The elastic constant C33, elastic constant C44 and band gap of 10 crystals of space group P-3m1 that contain selenium were computed with PBE+D3(BJ) in the unnamed plane-wave code. The table collects the results.

| crystal | C33 (GPa) | C44 (GPa) | band gap (eV) |
|---|---|---|---|
| ZrPt3Se8 | 38.11 | 26.0 | 0.000 |
| HfSnSe4 | 38.32 | 10.3 | 0.285 |
| Hf2SnSe6 | 40.50 | 11.3 | 0.302 |
| Hf2TiSe6 | 49.38 | 16.4 | 0.000 |
| Hf3SnSe8 | 38.36 | 10.7 | 0.000 |
| ZrTiSe4 | 55.05 | 18.0 | 0.000 |
| Al2SeS | 37.59 | 8.9 | 1.222 |
| In2SeS | 37.44 | 9.4 | 0.555 |
| Mo2TeSe3 | 66.11 | 23.3 | 0.256 |
| Ga2SeS | 38.17 | 9.5 | 1.207 |

Replacing one element by the next in its group lowers the band gap each time: Al2SeS 1.222 eV, Ga2SeS 1.207 eV, In2SeS 0.555 eV. Crystals with a larger band gap mostly have a lower elastic constant C44. The tendency does not hold for Mo2TeSe3 and Hf3SnSe8. Although the band gap of Mo2TeSe3 is larger (0.256 eV against 0.000 eV), its elastic constant C44 is higher (23.3 GPa against 10.7 GPa). Averaged over the 3 crystals that contain sulfur, the band gap is 0.995 eV. The other crystals average 0.120 eV.